Crystals of space group Pm that contain selenium: calculated band gaps

Using GPAW with PBEsol, we computed the band gaps of 14 crystals of space group Pm that contain selenium, and the table reports the results. The column for the mean atomic mass is derived from the formula rather than from the calculations. Band gaps calculated with PBEsol are usually smaller than measured ones.

| crystal | band gap (eV) | mean atomic mass (u) |
|---|---|---|
| MgZn3Se4 | 1.452 | 67.0 |
| HgPb3SeS3 | 0.241 | 124.7 |
| TaNbSe3 | 0.000 | 102.2 |
| MgCd5Se3S3 | 0.909 | 76.6 |
| Zn2Hg2TeSe3 | 0.000 | 112.1 |
| Pt2TeSeS2 | 0.000 | 110.1 |
| MgZn5Se3S3 | 1.516 | 57.0 |
| MgHg5Se3S3 | 0.000 | 113.4 |
| Ge4Bi3SbSe10 | 0.170 | 101.6 |
| Na2Sb2TeSe3 | 0.614 | 81.8 |
| Zn3CdTe2Se2 | 0.562 | 90.2 |
| Ge2BiSb3Se8 | 0.000 | 96.5 |
| Ge4BiSb3Se10 | 0.000 | 91.9 |
| MgCdCu4Si2Se8 | 0.583 | 67.4 |

For MgZn5Se3S3 1.516 eV, MgCd5Se3S3 0.909 eV, MgHg5Se3S3 0.000 eV, which varies one element down a group of the periodic table, each step lowers the band gap. A higher mean atomic mass is mostly accompanied by a smaller band gap in this set, though not in every case. Compared with Ge2BiSb3Se8, HgPb3SeS3 has a higher mean atomic mass (124.7 u versus 96.5 u) but a band gap that is larger (0.241 eV versus 0.000 eV), contrary to the general tendency. MgZn3Se4 and MgCdCu4Si2Se8 have nearly the same mean atomic mass, 67.0 u and 67.4 u, but clearly different band gaps, 1.452 eV and 0.583 eV.